Calculated values of density of states near the Fermi level and lattice parameter c are given below for 8 crystals of the WC type. All calculations were performed with PBE+D3(BJ) in VASP.

```
crystal  DOS within 0.2 eV of the Fermi level (states/eV per atom)  c (Å)
InAg                                                          0.27   4.58
LuTe                                                          0.99   3.96
BiP                                                           0.47   3.74
InN                                                           0.16   2.93
MoN                                                           0.54   2.84
GaN                                                           0.26   2.67
BP                                                            0.29   2.60
SiC                                                           0.29   2.55
```

No clear relation between the density of states near the Fermi level and the lattice parameter c is seen in this table. InAg shows the largest lattice parameter c of the table and SiC the smallest. Among the listed crystals, 3 contain nitrogen. Their mean lattice parameter c is 2.81 Å, compared with 3.49 Å for the rest.